**Table of density of states near the Fermi level, degree of spin polarisation near the Fermi level and maximum atomic spin moment for crystals of space group P4/nmm**

For 7 crystals of space group P4/nmm I ran PBEsol calculations in the unnamed code. The table shows the resulting density of states near the Fermi level, degree of spin polarisation near the Fermi level and maximum atomic spin moment. The mean atomic mass isn't a calculated result. It follows directly from the formula.

\begin{tabular}{lrrrr}
\hline
crystal & DOS within 0.2 eV of the Fermi level (states/eV per atom) & degree of spin polarisation (\%) & max. spin moment of an atom (μB) & mean atomic mass (u) \\
\hline
NdFeAsO & 2.0 & 82.4 & 2.849 & 72.75 \\
Fe2As & 1.0 & 72.8 & 2.165 & 62.20 \\
YMnGa & 0.9 & 44.0 & 2.413 & 71.19 \\
LaCrBiO & 0.5 & 30.2 & 2.648 & 103.97 \\
LaCrSbO & 0.4 & 30.6 & 2.369 & 82.17 \\
LaCrPO & 0.4 & 10.7 & 1.772 & 59.47 \\
LaCrAsO & 0.4 & 23.5 & 2.035 & 70.46 \\
\hline
\end{tabular}

I get the largest maximum atomic spin moment for NdFeAsO, 2.849 μB, and the smallest maximum atomic spin moment for LaCrPO, 1.772 μB. The mean atomic mass and the maximum atomic spin moment follow each other fairly well: a higher mean atomic mass mostly means a larger maximum atomic spin moment, with some exceptions. One case that doesn't fit is LaCrBiO compared with NdFeAsO. The mean atomic mass of LaCrBiO is 103.97 u and that of NdFeAsO is 72.75 u, but the maximum atomic spin moment of LaCrBiO (2.648 μB) is smaller than the 2.849 μB of NdFeAsO. Replacing one element by the next one down its group (LaCrPO 1.772 μB, LaCrAsO 2.035 μB, LaCrSbO 2.369 μB, LaCrBiO 2.648 μB) raises the maximum atomic spin moment every time.